Computed work function and surface energy for films that contain nickel

Listed below are 7 films that contain nickel with their work function and surface energy, all calculated with PBEsol using SIESTA 5.4.2.

| crystal | crystal structure | film | work function (eV) | surface energy (J/m²) |
|---|---|---|---|---|
| NiS(11-20) | R3m | 14.1 Å | 5.004 | 1.0 |
| HfNi(001) | Cmcm | 8.0 Å | 3.692 | 2.5 |
| NiPdGe2(010) | P2_1/m | 5.3 Å | 4.361 | 1.6 |
| NiRuSi2(001) | P2_1 | 9.1 Å | 4.389 | 2.3 |
| Al2NiPt(100) | P2_1 | 9.5 Å | 4.469 | 2.0 |
| NiCuAgSn(110) | F-43m | 6.5 Å | 4.500 | 1.4 |
| Al3Ni2(10-11) | R-3m | 7.1 Å | 4.228 | 1.8 |

The largest work function in the table belongs to NiS(11-20), at 5.004 eV, and the smallest to HfNi(001), at 3.692 eV. Crystals with a larger work function tend to have a lower surface energy. NiRuSi2(001) and Al3Ni2(10-11) are one exception to this tendency: NiRuSi2(001) has the larger work function (4.389 eV against 4.228 eV), yet its surface energy is higher (2.3 J/m² against 1.8 J/m²). With a work function of 4.361 eV, NiPdGe2(010) is close to NiRuSi2(001) at 4.389 eV. The surface energy of NiPdGe2(010), 1.6 J/m², differs clearly from the 2.3 J/m² of NiRuSi2(001).